Crystals that contain vanadium: volume per atom, bulk modulus, heat capacity at 300 K and entropy at 298 K

I ran PBEsol calculations in VASP on 9 crystals that contain vanadium, and the table below collects their volume per atom, bulk modulus, heat capacity at 300 K and entropy at 298 K.

```json
[
  {"crystal": "VB2 (P6/mmm)", "volume per atom (Å³)": 7.68, "bulk modulus (GPa)": 299, "isobaric heat capacity at 300 K (J/(K·mol of atoms))": 15.2, "entropy at 298 K (J/(K·mol of atoms))": 10.3},
  {"crystal": "Zr2VB6 (R-3m)", "volume per atom (Å³)": 9.37, "bulk modulus (GPa)": 258, "isobaric heat capacity at 300 K (J/(K·mol of atoms))": 16.1, "entropy at 298 K (J/(K·mol of atoms))": 11.9},
  {"crystal": "V2MoB6 (R-3m)", "volume per atom (Å³)": 8.02, "bulk modulus (GPa)": 308, "isobaric heat capacity at 300 K (J/(K·mol of atoms))": 16.1, "entropy at 298 K (J/(K·mol of atoms))": 12.4},
  {"crystal": "VN (WC type)", "volume per atom (Å³)": 8.36, "bulk modulus (GPa)": 363, "isobaric heat capacity at 300 K (J/(K·mol of atoms))": 16.4, "entropy at 298 K (J/(K·mol of atoms))": 10.3},
  {"crystal": "VAl (Cmmm)", "volume per atom (Å³)": 13.85, "bulk modulus (GPa)": 154, "isobaric heat capacity at 300 K (J/(K·mol of atoms))": 22.5, "entropy at 298 K (J/(K·mol of atoms))": 22.8},
  {"crystal": "VW (CsCl type)", "volume per atom (Å³)": 14.18, "bulk modulus (GPa)": 265, "isobaric heat capacity at 300 K (J/(K·mol of atoms))": 23.6, "entropy at 298 K (J/(K·mol of atoms))": 28.7},
  {"crystal": "V3Mo (Fm-3m)", "volume per atom (Å³)": 13.50, "bulk modulus (GPa)": 217, "isobaric heat capacity at 300 K (J/(K·mol of atoms))": 24.0, "entropy at 298 K (J/(K·mol of atoms))": 27.9},
  {"crystal": "VRh3 (Cu3Au type)", "volume per atom (Å³)": 13.24, "bulk modulus (GPa)": 288, "isobaric heat capacity at 300 K (J/(K·mol of atoms))": 24.2, "entropy at 298 K (J/(K·mol of atoms))": 29.9},
  {"crystal": "V3Sn (Pm-3n)", "volume per atom (Å³)": 14.72, "bulk modulus (GPa)": 179, "isobaric heat capacity at 300 K (J/(K·mol of atoms))": 24.3, "entropy at 298 K (J/(K·mol of atoms))": 30.0}
]
```

On the whole, a higher bulk modulus mostly comes with a smaller volume per atom here. I note an exception in VN and VB2. The bulk modulus is 363 GPa for VN and 299 GPa for VB2, and the volume per atom is 8.36 Å³ and 7.68 Å³, so the volume per atom of VN is larger. The bulk modulus is highest for VN and lowest for VAl, at 363 GPa and 154 GPa respectively.